Table of calculated band gap on the k-point mesh, net spin moment per atom and formation energy: crystals of three elements

This table gives calculated values, not measured ones: the band gap on the k-point mesh, net spin moment per atom and formation energy of 8 crystals of three elements, obtained with PBE+U in VASP. Zero stands for any gap under 0.1 eV.

```
crystal            gap on the k-point mesh (eV)  net moment per atom (μB)  formation energy (eV/atom)
KMn2F7 (Cmmm)                               1.4                      0.00                       −2.82
MnFeF4 (P-4m2)                              3.2                      0.00                       −2.72
NiCuF3 (R-3c)                               0.3                      0.00                       −1.80
VRh2O6 (P4_2/mnm)                           0.0                      0.00                       −1.68
Gd3Si2P4 (C2/c)                             0.0                      2.43                       −0.74
MnAg8O6 (R-3)                               0.0                      0.15                       −0.53
GdIn2Cu9 (P4/mbm)                           0.0                      0.00                       −0.13
Eu2Al3Co14 (R-3m)                           0.0                      0.20                       −0.05
```

The table shows a tendency for the band gap on the k-point mesh to decrease as the formation energy increases. Counter to this tendency, the band gap on the k-point mesh of MnFeF4 (3.2 eV) is larger than that of KMn2F7 (1.4 eV), even though the formation energy of MnFeF4 is higher (−2.72 eV/atom vs −2.82 eV/atom). Averaged over the 3 crystals that contain fluorine, the formation energy is −2.45 eV/atom, compared with −0.63 eV/atom for the rest.